Below are PET-MAD-S 1.6 results for 10 films that contain vanadium. The calculations were run in UPET and give the surface energy and mean nearest-neighbour distance of each crystal.

\begin{tabular}{lrrrr}
\hline
crystal & crystal structure & film & surface energy (J/m²) & mean nearest-neighbour distance (Å) \\
\hline
Ta2V3CN4(110) & I4/mmm & 6.3 Å & 1.1 & 2.017 \\
TiVS2(010) & Pmc2\_1 & 11.6 Å & 1.7 & 2.341 \\
TaVO5(100) & Pmn2\_1 & 9.4 Å & 0.7 & 1.755 \\
VBe2(10-10) & P6\_3/mmc & 7.5 Å & 3.0 & 2.226 \\
VNi2(001) & Immm & 15.0 Å & 2.8 & 2.480 \\
BiVO4(001) & I4\_1/a & 11.8 Å & 0.4 & 1.817 \\
TiVCN(110) & P4/mmm & 8.3 Å & 1.4 & 2.018 \\
ZrVSi(100) & P4/nmm & 7.4 Å & 2.6 & 2.570 \\
V3Si4As2(001) & C222 & 19.3 Å & 2.0 & 2.453 \\
CaV2O6(110) & C2/m & 3.5 Å & 0.5 & 1.751 \\
\hline
\end{tabular}

In this table, mean nearest-neighbour distance and surface energy mostly rise together. A few crystals may depart from this. An example against the trend is ZrVSi(100). Its mean nearest-neighbour distance of 2.570 Å exceeds the 2.226 Å of VBe2(10-10). Its surface energy of 2.6 J/m² is nonetheless lower than that of VBe2(10-10), which is 3.0 J/m².